# Calculated maximum gap near the Fermi level and distance to the site's neighbours of tin-doped crystals

We calculated the maximum gap near the Fermi level and distance to the site's neighbours of 13 tin-doped crystals with r2SCAN in the unnamed code. The results are collected in the table below.

| crystal | crystal structure | defect | max. gap near the Fermi level (eV) | mean distance to neighbours (Å) |
|---|---|---|---|---|
| Ga2AgAsSe2 | I-4m2 | Sn-doped, cell of 30 atoms | 0.208 | 2.71 |
| AlIn3Se4 | – | Sn-doped, sheet, cell of 24 atoms | 0.796 | 2.77 |
| BiSb3Br4O4 | – | Sn-doped, sheet, cell of 24 atoms | 0.891 | 2.21 |
| BP | wurtzite | Sn-doped, cell of 72 atoms | 1.128 | 2.33 |
| ZnO | zinc blende | Sn-doped, cell of 32 atoms | 1.172 | 2.17 |
| AlGaBi2O6 | R3 | Sn-doped, cell of 40 atoms | 1.409 | 2.30 |
| In2O3 | R-3c | Sn-doped, cell of 40 atoms | 1.604 | 2.11 |
| InAlN2 | I-42d | Sn-doped, cell of 32 atoms | 1.674 | 2.13 |
| GaAlN2 | P3m1 | Sn-doped, cell of 32 atoms | 2.542 | 2.11 |
| GeS2 | Fdd2 | Sn-doped, cell of 36 atoms | 2.802 | 2.41 |
| AlGa3O6 | R3 | Sn-doped, cell of 40 atoms | 3.527 | 2.15 |
| Sc2O3 | C2/m | Sn-doped, cell of 30 atoms | 3.896 | 2.09 |
| Mg2SiO4 | spinel | Sn-doped, cell of 56 atoms | 4.754 | 1.95 |

When the crystals are compared by distance to the site's neighbours, those with a larger distance to the site's neighbours mostly have a smaller maximum gap near the Fermi level. Compare Sn-doped GeS2 and Sn-doped ZnO. Sn-doped GeS2 has the larger distance to the site's neighbours, 2.41 Å against 2.17 Å. Its maximum gap near the Fermi level, however, is larger: 2.802 eV against 1.172 eV. The largest distance to the site's neighbours in the table belongs to Sn-doped AlIn3Se4 (2.77 Å), and the smallest to Sn-doped Mg2SiO4 (1.95 Å).